## Density of states near the Fermi level and formation energy of crystals of three elements

Given below are density of states near the Fermi level and formation energy of 6 crystals of three elements, as calculated with PBE using GPAW 26.7.0. No calculation was needed for the mean atomic mass, which follows directly from the formula.

| crystal | structure | DOS within 0.2 eV of the Fermi level (states/eV per atom) | mean atomic mass (u) | formation energy (eV/atom) |
|---|---|---|---|---|
| Na4PtO4 | I4/m | 1.06 | 39.00 | -1.1524 |
| Ni2RuSi6 | Immm | 0.24 | 43.00 | -0.3732 |
| Ti2AlGa | P4/mmm | 0.81 | 48.11 | -0.4334 |
| Al2CuRu | Cmme | 0.49 | 54.64 | -0.4832 |
| ZrSi3Ge4 | Cm | 0.21 | 58.25 | -0.0308 |
| Hg4As2S | P4/mmm | 0.46 | 140.61 | 0.1640 |

The formation energy ranges from -1.1524 eV/atom for Na4PtO4 to 0.1640 eV/atom for Hg4As2S. A tendency is seen: as the mean atomic mass rises, the formation energy mostly rises with it. The trend is not followed by Al2CuRu and Ni2RuSi6. The mean atomic mass of Al2CuRu is higher (54.64 u, against 43.00 u for Ni2RuSi6), while the formation energy of Al2CuRu, at -0.4832 eV/atom, is lower than the -0.3732 eV/atom of Ni2RuSi6.